**Table: minimum direct gaps of crystals that contain molybdenum**

For 9 crystals that contain molybdenum, we calculated the minimum direct gaps with HSE06, using the unnamed plane-wave code. The results are collected in the following table. The atomic positions and cell shapes were relaxed with r2SCAN+rVV10 first. The mean atomic mass in the table is not a calculated result. It follows directly from the formula.

<table>
<tr><th>crystal</th><th>minimum direct gap (eV)</th><th>mean atomic mass (u)</th></tr>
<tr><td>MoO3 (P2_1/m)</td><td>4.239</td><td>35.99</td></tr>
<tr><td>ZnMoO4 (C2/c)</td><td>4.218</td><td>37.55</td></tr>
<tr><td>WMoSeS3 (Pm)</td><td>1.997</td><td>75.82</td></tr>
<tr><td>MoSe2 (R3m)</td><td>1.903</td><td>84.63</td></tr>
<tr><td>MoSe2 (P-6m2)</td><td>1.846</td><td>84.63</td></tr>
<tr><td>MoSe2 (P6_3/mmc)</td><td>1.824</td><td>84.63</td></tr>
<tr><td>WMoTe4 (Cmm2)</td><td>1.443</td><td>131.70</td></tr>
<tr><td>WMoTe4 (Cm)</td><td>1.435</td><td>131.70</td></tr>
<tr><td>Mo4Te5S3 (Cm)</td><td>1.384</td><td>93.17</td></tr>
</table>

Looking at the minimum direct gap column, the values range from 1.384 eV for Mo4Te5S3 up to 4.239 eV for MoO3. Crystals with a higher mean atomic mass mostly have a smaller minimum direct gap. An exception: WMoTe4 (Cmm2) has a mean atomic mass of 131.70 u and Mo4Te5S3 one of 93.17 u, so the mean atomic mass of WMoTe4 (Cmm2) is higher. Even so, the minimum direct gap of WMoTe4 (Cmm2) (1.443 eV) is larger than that of Mo4Te5S3 (1.384 eV).